The values of formation energy and mean nearest-neighbour distance below were calculated, not measured. They cover 11 crystals that contain titanium and were obtained with PBEsol in GPAW. The mean atomic mass is not a result of the calculations. It follows from the formula.

```
crystal              formation energy (eV/atom)  mean atomic mass (u)  mean nearest-neighbour distance (Å)
Ti3Hg (Pm-3n)                             -0.19                 86.05                               2.6385
Ti3Co (P4/mmm)                            -0.21                 50.63                               2.6106
Ti2Ta2Si3Ge (Pmmm)                        -0.43                 76.81                               2.5772
ZrTiMo2C4 (C2/m)                          -0.50                 47.38                               2.1427
Hf4TiC5 (C2/m)                            -0.95                 82.19                               2.2554
Ti2AlN (P6_3/mmc)                         -1.28                 34.18                               2.2530
Rb4TiPtBr12 (P-3m1)                       -1.38                 85.76                               2.7247
ZrTiSnPbO6 (Imm2)                         -2.43                 56.10                               2.0202
Ba2TiRuO6 (P4/mmm)                        -2.52                 51.96                               2.1423
Ba2HfTiO6 (Fm-3m)                         -3.29                 59.70                               2.1730
Zr2HfTiO8 (I-4)                           -3.42                 44.73                               1.9752
```

On the whole, the formation energy follows the mean nearest-neighbour distance upward. One exception involves Rb4TiPtBr12 and Ti2Ta2Si3Ge. Of the two, Rb4TiPtBr12 has the larger mean nearest-neighbour distance, 2.7247 Å to 2.5772 Å. Its formation energy, at -1.38 eV/atom, is lower than the -0.43 eV/atom of Ti2Ta2Si3Ge.

The mean nearest-neighbour distance hardly separates ZrTiMo2C4 (2.1427 Å) from Ba2TiRuO6 (2.1423 Å). The formation energy does, at -0.50 eV/atom and -2.52 eV/atom. Of all entries, Rb4TiPtBr12 has the largest mean nearest-neighbour distance (2.7247 Å). Zr2HfTiO8 has the smallest (1.9752 Å).